Crystals of space group I-42d that contain nitrogen, calculated volume per atom, shear modulus, lattice parameter c and Debye temperature

For 6 crystals of space group I-42d that contain nitrogen, volume per atom, shear modulus, lattice parameter c and Debye temperature were calculated with r2SCAN, using VASP.

```
crystal  volume per atom (Å³)  shear modulus (GPa)   c (Å)  elastic Debye temperature (K)
CuSbN2                 13.332                41.90  9.4578                            355
TiCdN2                 13.954                49.43  9.1971                            413
MgTiN2                 12.474                65.06  9.0487                            635
CuAsN2                 11.146                72.98  8.4134                            512
CdGeN2                 13.134                73.22  8.6375                            465
CuPN2                   9.538               110.11  7.6712                            712
```

Shear modulus ranges from 41.90 GPa for CuSbN2 to 110.11 GPa for CuPN2. A smaller lattice parameter c is mostly found in crystals whose shear modulus is higher. The trend fails for CdGeN2 against CuAsN2. Shear modulus: 73.22 GPa and 72.98 GPa. Lattice parameter c: 8.6375 Å and 8.4134 Å. So CdGeN2 has the higher shear modulus, yet its lattice parameter c is larger.